This page gives calculated density of states near the Fermi level and maximum atomic spin moment for 13 point defects in crystals that contain iron. The calculations were done in the unnamed plane-wave code at the HSE06 level. We relaxed the structures with r2SCAN first and then ran the calculations on them.

```
crystal       crystal structure                                       defect  DOS within 0.4 eV of the Fermi level (states/eV per atom)  max. spin moment of an atom (μB)
Fe                          fcc                   Al-doped, cell of 27 atoms                                                        0.6                             3.147
Ba3FeBi2O9                P-3m1             O interstitial, cell of 31 atoms                                                        0.1                             4.037
FeNi3                Cu3Au type                   Hf-doped, cell of 32 atoms                                                        0.2                             3.560
Sr2Fe2Se2OF2             I4/mmm                 Sr vacancy, cell of 35 atoms                                                        0.0                             3.818
FeIr4                      I4/m                   Zn-doped, cell of 30 atoms                                                        0.5                             3.630
FeGe2                    I4/mcm                   Sn-doped, cell of 24 atoms                                                        0.2                             2.605
Fe2B                     I4/mcm                   Al-doped, cell of 24 atoms                                                        0.3                             2.931
ZrFe4P2                P4_2/mnm                 Fe vacancy, cell of 27 atoms                                                        0.3                             2.963
FeCo2Si                 Heusler                   Ge-doped, cell of 32 atoms                                                        0.1                             3.314
Fe6Ge2B                   P-62m                   Si-doped, cell of 27 atoms                                                        0.3                             2.830
FePt3                    P4/mmm                   Ag-doped, cell of 32 atoms                                                        0.4                             3.900
GaFe3                  P6_3/mmc  middle pair of Ni dopants, cell of 24 atoms                                                        0.3                             3.105
Fe5SiB2                  I4/mcm                   Co-doped, cell of 32 atoms                                                        0.3                             2.877
```

The maximum atomic spin moment ranges from 2.605 μB for Sn-doped FeGe2 up to 4.037 μB for the O interstitial in Ba3FeBi2O9. In this table the density of states near the Fermi level and the maximum atomic spin moment do not seem to be related in any clear way. Looking at the 3 crystals that contain boron, their maximum atomic spin moment averages 2.879 μB. The other crystals average 3.408 μB.